Crystals of space group Pmc2_1: density and volume per atom

The table below holds the density and volume per atom for 11 crystals of space group Pmc2_1. All values are computed with SevenNet-0 in SevenNet.

```
crystal,density (g/cm³),volume per atom (Å³)
Cd2TeSe,5.4,33.058
YHfCoNi,8.9,17.906
Pd2SiGe,8.3,15.748
HfCo2WSi2,10.9,13.589
HfCo2MoSi2,9.1,13.573
AlNi2As,6.8,13.468
NiIrSi2,9.6,13.347
CoNiSiGe,7.2,12.658
Ni4Si3Ge,6.5,12.555
WSiC2,9.0,10.925
MnFeH2O4,4.1,8.851
```

Of all the crystals here, HfCo2WSi2 has the highest density (10.9 g/cm³) and MnFeH2O4 the lowest density (4.1 g/cm³). Across this table, the density shows no clear dependence on the volume per atom. The density of a crystal follows from two numbers: the mean atomic mass and the volume per atom. Dividing the first (in u) by the second (in Å³) and multiplying by 1.6605 gives g/cm³. Although HfCo2WSi2 (13.589 Å³) and AlNi2As (13.468 Å³) are close in volume per atom, their density differs clearly, with 10.9 g/cm³ for HfCo2WSi2 against 6.8 g/cm³ for AlNi2As.